The following table gives calculated values of the change in volume per atom, substitution energy and distance to the site's neighbours for 9 point defects in crystals that contain selenium. All calculations were carried out with rev-vdW-DF2 in VASP 6.6.1.

| crystal | crystal structure | defect | change in volume (%) | substitution energy (eV) | mean distance to neighbours (Å) |
|---|---|---|---|---|---|
| PdPtSe4 | P2_1/c | P-doped, cell of 24 atoms | −7.32 | −0.2 | 2.37 |
| VMoTe3Se | P3m1 | P-doped, cell of 24 atoms | −2.32 | 0.4 | 2.39 |
| Hf4TeSe7 | P3m1 | P-doped, cell of 36 atoms | −1.43 | 1.8 | 2.54 |
| MgIn2Se4 | R-3m | Fe-doped, cell of 28 atoms | −0.93 | 2.9 | 2.62 |
| MoTeSe | P-6m2 | Fe-doped, cell of 24 atoms | −0.48 | 2.2 | 2.48 |
| VSbSe4 | P-6m2 | Ti-doped, +2% biaxial strain in the (0001) plane, cell of 24 atoms | −0.47 | −1.2 | 2.60 |
| WMoTe2Se2 | P3m1 | Nb-doped, cell of 24 atoms | 0.32 | −1.1 | 2.67 |
| GaInSeS | R3m | Cl-doped, cell of 32 atoms | 0.58 | 0.6 | 2.72 |
| CrPtSe4 | P-3m1 | Br-doped, cell of 24 atoms | 1.49 | −0.7 | 2.61 |

The largest change in volume per atom in the table was that of Br-doped CrPtSe4, 1.49 %, and the smallest was that of P-doped PdPtSe4, −7.32 %. As a tendency, the change in volume per atom increased along with the distance to the site's neighbours across the table. One exception was Fe-doped MgIn2Se4: its distance to the site's neighbours was larger than that of Ti-doped VSbSe4 (2.62 Å against 2.60 Å), yet its change in volume per atom, −0.93 %, was smaller than the −0.47 % of Ti-doped VSbSe4. All defects were treated as neutral. Their energies were given for atoms exchanged with the pure elements.